**Point defects in crystals that contain bismuth compared by change in volume per atom and distance to the site's neighbours**

The following table gives calculated values of change in volume per atom and distance to the site's neighbours for 8 point defects in crystals that contain bismuth. All values were obtained with PBE+D4 in CP2K.

| crystal | crystal structure | defect | change in volume (%) | mean distance to neighbours (Å) |
|---|---|---|---|---|
| Ba2Ag2BiP | P-6m2 | 5.56% Cs | 0.950 | 3.67 |
| Bi4Se3 | R-3m | Te-doped, +0.8% biaxial strain in the (0001) plane, cell of 28 atoms | 0.816 | 3.18 |
| BiTe | P-3m1 | 5.56% Se | −0.622 | 3.15 |
| Bi4Te3 | R-3m | 16.7% P | −5.066 | 2.95 |
| Bi3TeSe2 | P-3m1 | 8.33% P | −1.173 | 2.76 |
| Bi2Te3 | R-3m | P-doped, cell of 35 atoms | −1.613 | 2.76 |
| BiSbTe3 | R-3m | 16.7% P | −7.694 | 2.74 |
| BiSb3Te6 | R3m | 5.56% P | −2.050 | 2.67 |

At the extremes of the table are Ba2Ag2BiP with 5.56% Cs, whose distance to the site's neighbours of 3.67 Å is the largest distance to the site's neighbours listed, and BiSb3Te6 with 5.56% P, whose distance to the site's neighbours of 2.67 Å is the smallest distance to the site's neighbours. A larger distance to the site's neighbours is, for the most part, accompanied by a larger change in volume per atom. Bi4Te3 with 16.7% P departs from this trend. Its distance to the site's neighbours is larger than that of Bi3TeSe2 with 8.33% P (2.95 Å against 2.76 Å), yet its change in volume per atom is smaller (−5.066 % against −1.173 %). For P-doped Bi2Te3 and BiSbTe3 with 16.7% P the distance to the site's neighbours is practically the same (2.76 Å and 2.74 Å), whereas the change in volume per atom is not (−1.613 % and −7.694 %).